### Calculated effective hole mass and band gap of crystals of space group Cm

GPAW calculations with RPBE provided the effective hole mass and band gap of the 9 crystals of space group Cm in the table. Before these calculations, the structures had been relaxed with PBEsol.

```json
[
  {"crystal": "AlGa3In2N6", "hole mass (mₑ)": 0.4, "band gap (eV)": 1.2},
  {"crystal": "AlGa2In3As3P3", "hole mass (mₑ)": 0.1, "band gap (eV)": 0.4},
  {"crystal": "YAl2Ga4InN8", "hole mass (mₑ)": 2.3, "band gap (eV)": 1.8},
  {"crystal": "TaNbAl2O8", "hole mass (mₑ)": 2.9, "band gap (eV)": 3.7},
  {"crystal": "Si7Ge5", "hole mass (mₑ)": 0.2, "band gap (eV)": 0.6},
  {"crystal": "Sc2TaNbO8", "hole mass (mₑ)": 7.2, "band gap (eV)": 3.4},
  {"crystal": "ScAlGa2In2N6", "hole mass (mₑ)": 1.2, "band gap (eV)": 1.4},
  {"crystal": "Al2GaIn3As3P3", "hole mass (mₑ)": 0.2, "band gap (eV)": 0.7},
  {"crystal": "Ga3InO6", "hole mass (mₑ)": 3.2, "band gap (eV)": 2.0}
]
```

The effective hole mass and the band gap tend to increase together across the table. Contrary to this tendency, the band gap of Sc2TaNbO8 (3.4 eV) is smaller than that of TaNbAl2O8 (3.7 eV), even though the effective hole mass of Sc2TaNbO8 (7.2 mₑ) is larger than that of TaNbAl2O8 (2.9 mₑ).

The mean band gap is 3.0 eV for the 3 crystals that contain oxygen and 1.0 eV for the rest. The band gap ranges from 0.4 eV for AlGa2In3As3P3 to 3.7 eV for TaNbAl2O8. Band gaps calculated with RPBE are usually smaller than measured values.